**Calculated effective electron mass and band gap of crystals that contain cadmium**

This table holds calculated effective electron mass and band gap for 20 crystals that contain cadmium, obtained with PBE in CP2K. The structures had been relaxed beforehand with r2SCAN. The mean atomic mass followed directly from the chemical formula.

| crystal | structure | electron mass (mₑ) | band gap (eV) | mean atomic mass (u) |
|---|---|---|---|---|
| Ca3CdC4O12 | P-1 | 1.124 | 4.175 | 24 |
| CaCdC2O6 | P2_1/c | 0.836 | 3.856 | 27 |
| ZnCd2WN4 | Pc | 0.758 | 1.481 | 66 |
| CaCd3C4O12 | P-1 | 0.727 | 3.118 | 31 |
| YNbCd2O6 | Cc | 0.660 | 2.683 | 50 |
| CdCO3 | Pnma | 0.615 | 2.806 | 34 |
| Zn2CdSn3Se3S3 | P31m | 0.399 | 0.585 | 78 |
| Cd4Pb2Se3S3 | P3m1 | 0.297 | 1.218 | 100 |
| CdPbSeS | P3m1 | 0.272 | 0.490 | 108 |
| MgCdSn2O6 | R3 | 0.224 | 1.752 | 47 |
| CdSnO3 | C2/m | 0.187 | 0.766 | 56 |
| MgZnCdO3 | Cm | 0.176 | 0.818 | 42 |
| Ca3Zn2CdSe3S3 | P31m | 0.155 | 1.550 | 58 |
| CdS | P6_3mc | 0.121 | 1.093 | 72 |
| Mg3Zn2Cd3Se8 | Pm | 0.113 | 1.203 | 73 |
| Zn2CdSe2S | P1 | 0.107 | 1.136 | 72 |
| Zn2Cd4Se3S3 | P3m1 | 0.099 | 0.727 | 76 |
| Cd6TeSe2S3 | Cm | 0.079 | 0.493 | 88 |
| Cd4Te2SeS | Pm | 0.068 | 0.565 | 102 |
| Cd6Te4SeS | P3 | 0.061 | 0.398 | 108 |

- As a tendency, crystals with a larger band gap also showed a larger effective electron mass.
- A counterexample was Zn2CdSe2S compared with CdPbSeS. Its band gap of 1.136 eV exceeded the 0.490 eV of CdPbSeS, but its effective electron mass of 0.107 mₑ was smaller than the 0.272 mₑ of CdPbSeS.
- A further exception appeared when Ca3Zn2CdSe3S3 was compared with Zn2CdSn3Se3S3. Despite the larger band gap of Ca3Zn2CdSe3S3 (1.550 eV, against 0.585 eV for Zn2CdSn3Se3S3), the effective electron mass of Ca3Zn2CdSe3S3 came out smaller: 0.155 mₑ for Ca3Zn2CdSe3S3 and 0.399 mₑ for Zn2CdSn3Se3S3.
- The smallest effective electron mass in the table belonged to Cd6Te4SeS (0.061 mₑ), the largest to Ca3CdC4O12 (1.124 mₑ).